For each of 9 crystals of three elements the table gives mean nearest-neighbour distance and density from r2SCAN calculations run in VASP 6.6.1.

| crystal | structure | mean nearest-neighbour distance (Å) | density (g/cm³) |
|---|---|---|---|
| AlB2N3 | P-4m2 | 1.663 | 3.45 |
| Si3GeC2 | P6_3mc | 1.975 | 3.83 |
| Al8P3N5 | P3m1 | 1.999 | 2.88 |
| MgCo6P4 | P-6m2 | 2.252 | 6.82 |
| BaCd3O4 | Cmmm | 2.295 | 6.21 |
| Zn2SeS | P-4m2 | 2.374 | 4.76 |
| TiNbSi4 | P2_1/m | 2.499 | 4.81 |
| Nb4AsP3 | C2 | 2.545 | 6.86 |
| ThCdIr | P-62m | 2.894 | 13.24 |

In this table, a larger mean nearest-neighbour distance usually comes with a higher density. An exception: Zn2SeS has a larger mean nearest-neighbour distance than MgCo6P4 (2.374 Å against 2.252 Å), yet its density is lower (4.76 g/cm³ against 6.82 g/cm³). Of all entries, ThCdIr reaches the highest density, 13.24 g/cm³, while Al8P3N5 has the lowest density, 2.88 g/cm³.